## Table of calculated minimum direct gaps for crystals that contain selenium

Listed below are the minimum direct gaps of 8 crystals that contain selenium, as calculated with optB88-vdW using SIESTA 5.4.2. The crystal structures were relaxed beforehand with rVV10. The mean atomic mass is not a calculated quantity. It follows directly from the chemical formula.

```
crystal       structure  minimum direct gap (eV)  mean atomic mass (u)
GaAsP2Se6            R3                    0.906                    68
WTeSe                Cm                    0.834                   130
Hf3TiSe3S5         P3m1                    0.321                    82
Ge2Sn2TeSe2S         Pm                    0.779                    88
Ge2Pb2TeSe2S         Pm                    0.537                   110
WMo3Te6Se2         P3m1                    0.882                   116
Ge4TeSeS2            Pm                    0.854                    70
Sn4TeSeS2            Pm                    0.870                    93
```

The minimum direct gap ranges from 0.321 eV for Hf3TiSe3S5 to 0.906 eV for GaAsP2Se6. No clear relation between the minimum direct gap and the mean atomic mass is apparent in this table. Averaged over the 5 crystals that contain sulfur, the minimum direct gap is 0.672 eV. For the other crystals, the average is 0.874 eV.